### Table of formation energy and band gap for crystals that contain gallium

PBE calculations in Quantum ESPRESSO give the formation energy and band gap of the 10 crystals that contain gallium listed here. Mean atomic masses are taken from the formulas, not from the calculations.

```
crystal        structure  formation energy (eV/atom)  mean atomic mass (u)  band gap (eV)
Ga2In3            I4/mmm                        0.02                 96.78            0.0
GaSb2AsP2           P3m1                        0.09                 75.02            0.0
Al2Ga4Sb2AsP3         Cm                       −0.32                 62.02            0.4
GaInP2            Pmc2_1                       −0.31                 61.62            0.8
Ga3InAsN3           Amm2                       −0.13                 55.12            0.0
GaCo4AuS8          F-43m                       −0.42                 54.21            0.4
Ga2PN                R3m                       −0.18                 46.11            0.0
Al5Ga3SbP7            Cm                       −0.46                 42.67            0.5
Y2AlGaN4            Pmm2                       −1.03                 41.32            1.2
Al3GaP4           P6_3mc                       −0.58                 34.32            1.5
```

The 4 crystals that contain aluminium have a mean band gap of 0.9 eV, the others one of 0.2 eV. Band gap and formation energy tend to move in opposite directions, a larger band gap mostly paired with a lower formation energy. GaInP2 and GaCo4AuS8 run against this: GaInP2 has the larger band gap (0.8 eV against 0.4 eV), yet its formation energy is higher (−0.31 eV/atom against −0.42 eV/atom).

As a rule, PBE underestimates band gaps relative to measurement.